Using the unnamed code, the Debye temperature, maximum zone-centre phonon frequency without LO shift, bulk modulus and longitudinal speed of sound of 10 crystals of three elements were calculated with PBE. The results are set out in the table below.

```
crystal          elastic Debye temperature (K)  max. phonon at Γ, no LO shift (cm⁻¹)  bulk modulus (GPa)  longitudinal speed of sound (km/s)
HfPdBi (I4mm)                            170.0                                 153.6                85.1                                 3.1
ZnCdSb4 (F222)                           173.4                                 163.5                31.0                                 3.0
In2AsP (P-4m2)                           257.2                                 278.9                53.6                                 4.3
TiNbMo2 (Imm2)                           369.1                                 256.0               191.1                                 5.8
SnCO4 (P2_1)                             405.8                                1135.7                60.8                                 4.9
TiTaSi2 (Pmmm)                           411.7                                 387.8               154.1                                 5.7
GaBP2 (P3m1)                             601.2                                 695.6               103.1                                 7.5
Ta2NbC3 (P-3m1)                          613.4                                 650.7               316.0                                 7.0
TiAl6Mo (C2/m)                           639.5                                 361.9               122.6                                 7.8
Cr3InN4 (Pm-3m)                          652.4                                 636.6               206.3                                 7.5
```

Looking down the column for longitudinal speed of sound, we find the highest value for TiAl6Mo (7.8 km/s) and the lowest for ZnCdSb4 (3.0 km/s). There is a tendency for longitudinal speed of sound and Debye temperature to go together: a higher longitudinal speed of sound generally comes with a higher Debye temperature. The tendency has exceptions. One is HfPdBi, which has a higher longitudinal speed of sound than ZnCdSb4 (3.1 km/s against 3.0 km/s) but a Debye temperature of 170.0 K, lower than the 173.4 K of ZnCdSb4.